### Table of maximum atomic spin moment and gap between filled and empty levels for gallium-doped crystals that contain oxygen

In the table I have put together the maximum atomic spin moment and gap between filled and empty levels of 6 gallium-doped crystals that contain oxygen. I calculated every value myself in SIESTA 5.4.2 at the PBEsol level. All structures were taken from an earlier relaxation with r2SCAN.

| crystal | crystal structure | defect | max. spin moment of an atom (μB) | gap between filled and empty levels (eV) |
|---|---|---|---|---|
| In2Si2O7 | Fd-3m | Ga-doped, cell of 44 atoms | 0.100 | 0.0 |
| AlAgSiO4 | I-4 | Ga-doped, cell of 35 atoms | 0.113 | 0.0 |
| SiO2 | Ibam | Ga-doped, cell of 54 atoms | 0.150 | 0.0 |
| SiCO4 | P2_1 | Ga-doped, cell of 24 atoms | 0.455 | 0.2 |
| LiNbO3 | R3c | Ga-doped, cell of 40 atoms | 0.565 | 0.3 |
| WSnO4 | P2_13 | Ga-doped, cell of 24 atoms | 0.617 | 0.9 |

There is a rough trend in the table. The crystals with a larger gap between filled and empty levels usually also have a larger maximum atomic spin moment. At the top of the range for maximum atomic spin moment is Ga-doped WSnO4 with 0.617 μB, and at the bottom is Ga-doped In2Si2O7 with 0.100 μB.